Results: elastic constant C13, elastic constant C44, elastic constant C33 and mean nearest-neighbour distance of crystals of space group I4/mmm

Listed below are 10 crystals of space group I4/mmm and their elastic constant C13, elastic constant C44, elastic constant C33 and mean nearest-neighbour distance, each computed in GPAW with PBEsol.

| crystal | C13 (GPa) | C44 (GPa) | C33 (GPa) | mean nearest-neighbour distance (Å) |
|---|---|---|---|---|
| K6SeS2 | 12 | 8.72 | 35.0 | 3.1940 |
| CaAl2 | 50 | 38.17 | 72.7 | 2.9172 |
| In3AsP2 | 36 | 24.31 | 170.4 | 2.7201 |
| Ba2HfO4 | 68 | 45.92 | 207.6 | 2.2424 |
| Ca4Bi2O | 27 | 24.49 | 86.4 | 2.6880 |
| NbSi2 | 102 | 191.24 | 414.3 | 2.6713 |
| Na6SeS2 | 16 | 16.87 | 52.6 | 2.8422 |
| V2Ga | 115 | 119.16 | 262.7 | 2.5602 |
| Mg | 35 | 31.57 | 49.5 | 3.0805 |
| Ca4P2O | 32 | 40.91 | 129.2 | 2.5085 |

In general, the elastic constant C33 is lower where the mean nearest-neighbour distance is larger. Compare NbSi2 and Ba2HfO4: the mean nearest-neighbour distance is larger for NbSi2 (2.6713 Å against 2.2424 Å), whereas the elastic constant C33 of NbSi2 is higher (414.3 GPa against 207.6 GPa). This does not follow the tendency. Of the crystals listed, K6SeS2 has the largest mean nearest-neighbour distance, 3.1940 Å, and Ba2HfO4 has the smallest mean nearest-neighbour distance, 2.2424 Å.